### Crystals of space group P-1 that contain sulfur, calculated lattice parameter c, band gap, volume per atom and lattice parameter b

The table below holds lattice parameter c, band gap, volume per atom and lattice parameter b for 8 crystals of space group P-1 that contain sulfur. All values were calculated with r2SCAN+D3(BJ)-ATM using the unnamed code.

| crystal | c (Å) | band gap (eV) | volume per atom (Å³) | b (Å) |
|---|---|---|---|---|
| H2SeC6S2I2 | 8.91 | 0.0 | 17.9 | 8.4084 |
| TeH2C6S2I2 | 9.59 | 0.6 | 20.0 | 8.1735 |
| H2C6S2I2O | 9.79 | 0.0 | 17.1 | 7.5503 |
| As2H2C9S2Cl2 | 9.91 | 0.9 | 16.1 | 8.6289 |
| C4S3N5 | 9.95 | 0.0 | 13.7 | 8.4341 |
| H5C9SClO | 11.23 | 1.4 | 11.1 | 8.7862 |
| H2C7S6 | 12.26 | 1.2 | 15.3 | 6.4155 |
| H16C11S2 | 14.16 | 1.8 | 8.9 | 6.3185 |

Where the band gap is larger, the lattice parameter c is mostly larger too. TeH2C6S2I2 vs C4S3N5: the band gap of TeH2C6S2I2 is larger (0.6 eV vs 0.0 eV), its lattice parameter c smaller (9.59 Å vs 9.95 Å). Contrary to the trend. 3 crystals contain iodine. Their mean band gap is 0.2 eV, against 1.1 eV for the rest.